# Calculated net spin moments per atom of crystals of space group P4/mmm

The table lists the net spin moments per atom of 18 crystals of space group P4/mmm, calculated with PBEsol in Quantum ESPRESSO. The structures had been relaxed with PBE before these calculations. The listed mean atomic mass derives from composition alone, not from the calculations.

```
crystal    mean atomic mass (u)  net moment per atom (μB)
Ca2NbFeO6                  32.5                      0.33
SrCoCO2                    38.1                      0.15
Sr2MnFeO6                  38.2                      0.67
Ca2TaFeO6                  41.3                      0.37
Sr2NbVO6                   41.5                      0.16
CoAgO2                     49.7                      0.80
Sr2TaVO6                   50.3                      0.19
Cr6PdRuN2                  54.7                      0.40
FeNi                       57.3                      1.65
MnFeNi6                    57.9                      1.24
HfCrCN                     64.1                      0.56
NiRh                       80.8                      0.37
MnFe2Pd3                   81.0                      1.84
FePd                       81.1                      1.67
Mn3Zn2Tl                   83.3                      1.73
Co2NiIr                    92.2                      1.08
FePt                      125.5                      1.66
MnFePt6                   160.2                      1.11
```

The net spin moment per atom is largest for MnFe2Pd3, at 1.84 μB, and smallest for SrCoCO2, at 0.15 μB. Across the table, a higher mean atomic mass and a larger net spin moment per atom generally occur together. Exceptions exist. One is MnFePt6, whose mean atomic mass of 160.2 u is higher than the 81.0 u of MnFe2Pd3, while its net spin moment per atom of 1.11 μB is smaller than the 1.84 μB of MnFe2Pd3. For the 7 crystals that contain oxygen, the mean net spin moment per atom comes to 0.38 μB. The other crystals average 1.21 μB.